Table of change in volume per atom, density of states near the Fermi level and distance to the site's neighbours for point defects in crystals that contain mercury

This section reports calculated values of the change in volume per atom, density of states near the Fermi level and distance to the site's neighbours for 10 point defects in crystals that contain mercury. All calculations were carried out in VASP 6.6.1 at the PBEsol level.

| crystal | crystal structure | defect | change in volume (%) | DOS within 0.4 eV of the Fermi level (states/eV per atom) | mean distance to neighbours (Å) |
|---|---|---|---|---|---|
| PrCdHg2 | Heusler | 25% Al | -2.18 | 1.68 | 3.075 |
| Sr3Ca3Hg4 | Amm2 | 12.5% Al | 0.03 | 0.88 | 3.301 |
| ZrHg3 | Cu3Au type | Sn-doped, cell of 32 atoms | 1.45 | 0.64 | 3.174 |
| LaZnHg2 | Heusler | Cd-doped, cell of 32 atoms | 0.59 | 0.41 | 3.141 |
| In2Hg | I4/mmm | 10% Cd | -1.51 | 0.41 | 3.238 |
| HgPd | P4/mmm | 5% Au | 0.59 | 0.30 | 2.920 |
| Ag3Hg | Cu3Au type | Ga-doped, cell of 32 atoms | -0.75 | 0.27 | 2.868 |
| Na2HgSn | F-43m | Al-doped, cell of 32 atoms | -0.02 | 0.24 | 3.090 |
| Hg2TeS | R3m | Cu-doped, cell of 28 atoms | -2.98 | 0.16 | 2.446 |
| Ba2CuHgO4 | P4/mmm | Au-doped, cell of 32 atoms | 3.04 | 0.11 | 2.022 |

Ordering the crystals by density of states near the Fermi level shows that the distance to the site's neighbours mostly follows. Those with a higher density of states near the Fermi level usually have a larger distance to the site's neighbours. The trend does not hold for all pairs. The density of states near the Fermi level of PrCdHg2 with 25% Al is higher than that of In2Hg with 10% Cd (1.68 states/eV per atom against 0.41 states/eV per atom), but its distance to the site's neighbours is smaller (3.075 Å against 3.238 Å). HgPd with 5% Au and Al-doped Na2HgSn also depart from the tendency. The density of states near the Fermi level of HgPd with 5% Au is higher (0.30 states/eV per atom compared with 0.24 states/eV per atom), but its distance to the site's neighbours is smaller, at 2.920 Å against 3.090 Å for Al-doped Na2HgSn.